## Results for point defects in crystals that contain oxygen: distance to the site's neighbours, change in volume per atom and maximum gap near the Fermi level

Calculations with PBE, run in VASP, provide the distance to the site's neighbours, change in volume per atom and maximum gap near the Fermi level of the 9 point defects in crystals that contain oxygen below.

```
crystal,crystal structure,defect,mean distance to neighbours (Å),change in volume (%),max. gap near the Fermi level (eV)
Zr3HfO8,Amm2,"Lu-doped, cell of 24 atoms",2.2545,1.33,4.16
NaLiTa2O6,R3,"Ti-doped, cell of 40 atoms",1.9904,-0.32,3.18
Si3GeO8,Pmmm,4.17% Cl,2.1496,6.30,2.76
LiNbO3,R3c,25% Cd,2.3975,4.95,2.69
Mg3ZnO4,P4/mmm,"Al-doped, cell of 32 atoms",1.9749,0.70,2.21
BaTiO3,Amm2,"16.7% Cl, +0.5% biaxial strain in the (001) plane",2.4286,6.52,1.84
BaSrTi2O6,R3m,16.7% Cl,2.4271,12.15,1.78
Ba2ZrSnO6,P4/mmm,"V-doped, cell of 40 atoms",2.0031,-1.51,1.59
MgZn5O6,R3,"Ga-doped, cell of 24 atoms",1.9156,1.02,0.87
```

Of all entries, BaTiO3 with 16.7% Cl has the largest distance to the site's neighbours (2.4286 Å) and Ga-doped MgZn5O6 the smallest distance to the site's neighbours (1.9156 Å). A larger distance to the site's neighbours generally goes along with a larger change in volume per atom in this table, although the trend is not strict.

One exception involves V-doped Ba2ZrSnO6 and Ga-doped MgZn5O6. The distance to the site's neighbours of V-doped Ba2ZrSnO6 (2.0031 Å) exceeds that of Ga-doped MgZn5O6 (1.9156 Å), while its change in volume per atom (-1.51 %) is smaller than that of Ga-doped MgZn5O6 (1.02 %). A similar distance to the site's neighbours does not mean a similar change in volume per atom: BaTiO3 with 16.7% Cl has 2.4286 Å and 6.52 %, BaSrTi2O6 with 16.7% Cl has 2.4271 Å and 12.15 %.